The electron affinity, ionisation energy and band gap given here for 8 films that contain indium were calculated, with PBE+D3 as the method and CP2K 2026.2 as the code.

| crystal | crystal structure | film | electron affinity (eV) | ionisation energy (eV) | band gap (eV) |
|---|---|---|---|---|---|
| Ga2In2AsPN2(11-20) | – | 8 Å, P at the surface | 4.65 | 5.248 | 0.595 |
| InP(10-10) | wurtzite | 7.2 Å | 4.03 | 5.208 | 1.179 |
| GaInAsN(11-20) | – | 8 Å, As at the surface | 4.53 | 5.080 | 0.552 |
| InSb(11-20) | wurtzite | 4.7 Å | 3.57 | 4.951 | 1.377 |
| GaInSbP(11-20) | R3m | 8.5 Å | 3.90 | 4.891 | 0.995 |
| Ga2In2SbAsN2(11-20) | – | 8 Å, Sb at the surface | 4.40 | 4.837 | 0.433 |
| In3Sb2As(010) | Imm2 | 13.8 Å | 4.25 | 4.527 | 0.274 |
| GaIn2Sb3(010) | Imm2 | 13.5 Å | 4.14 | 4.400 | 0.259 |

In most cases, the crystal with the larger band gap also has the higher ionisation energy. An example that does not fit is InSb(11-20), whose band gap (1.377 eV) is larger than that of Ga2In2AsPN2(11-20) (0.595 eV), although its ionisation energy (4.951 eV) is lower than that of Ga2In2AsPN2(11-20) (5.248 eV). A further exception is GaInSbP(11-20) compared with GaInAsN(11-20). The band gap of GaInSbP(11-20) is larger (0.995 eV versus 0.552 eV), while its ionisation energy is lower (4.891 eV versus 5.080 eV).